### Crystals of three elements: mean nearest-neighbour distance, density and minimum direct gap

We calculated the mean nearest-neighbour distance, density and minimum direct gap of 20 crystals of three elements with r2SCAN+D3(BJ), using VASP 6.6.1, and collected the results in the table. The mean atomic mass column needs no calculation of the crystal. The formula fixes it.

| crystal | mean nearest-neighbour distance (Å) | density (g/cm³) | mean atomic mass (u) | minimum direct gap (eV) |
|---|---|---|---|---|
| W5Se4S6 (Cm) | 2.435 | 8.310 | 95 | 1.5 |
| Bi2Te2O (P4/nmm) | 2.717 | 8.159 | 138 | 0.9 |
| W2SeS3 (Imm2) | 2.425 | 8.066 | 90 | 1.4 |
| BiSb3Se6 (R3m) | 2.842 | 6.336 | 105 | 0.3 |
| BaCd2As2 (P-3m1) | 2.851 | 6.250 | 102 | 0.8 |
| WMo2S6 (P-6m2) | 2.402 | 5.687 | 63 | 1.6 |
| Sn2Se3S (Cm) | 2.649 | 5.496 | 84 | 1.3 |
| TiPtS4 (P2/m) | 2.403 | 5.381 | 62 | 0.8 |
| MgSn3O4 (P4mm) | 2.123 | 5.331 | 56 | 2.0 |
| InAlSb2 (P3m1) | 2.706 | 5.036 | 96 | 0.9 |
| Sn3Se2S4 (Cm) | 2.597 | 4.927 | 71 | 1.4 |
| ZrHfS4 (C2/m) | 2.542 | 4.909 | 66 | 1.2 |
| Sn2SeS3 (P2_1/m) | 2.580 | 4.773 | 69 | 1.3 |
| Al3In2As5 (R3m) | 2.477 | 4.616 | 69 | 1.3 |
| ZrSeS (P6_3mc) | 2.604 | 4.588 | 67 | 1.5 |
| Ga2SeS (P-6m2) | 2.391 | 4.526 | 63 | 1.7 |
| Ge3Se2S4 (P-1) | 2.421 | 4.483 | 56 | 0.8 |
| SrPbCl4 (P4/nmm) | 2.823 | 4.460 | 73 | 4.0 |
| B4PN3 (P-6m2) | 1.567 | 2.253 | 15 | 0.2 |
| H3C4S (P2_1/c) | 1.198 | 1.527 | 10 | 2.8 |

There is a clear tendency in the table. Crystals whose mean nearest-neighbour distance is larger usually have a mean atomic mass that is higher. An exception is ZrSeS: its mean nearest-neighbour distance is larger than that of W2SeS3 (2.604 Å against 2.425 Å), yet its mean atomic mass is lower (67 u against 90 u). BaCd2As2 has the largest mean nearest-neighbour distance, 2.851 Å, and H3C4S the smallest, 1.198 Å.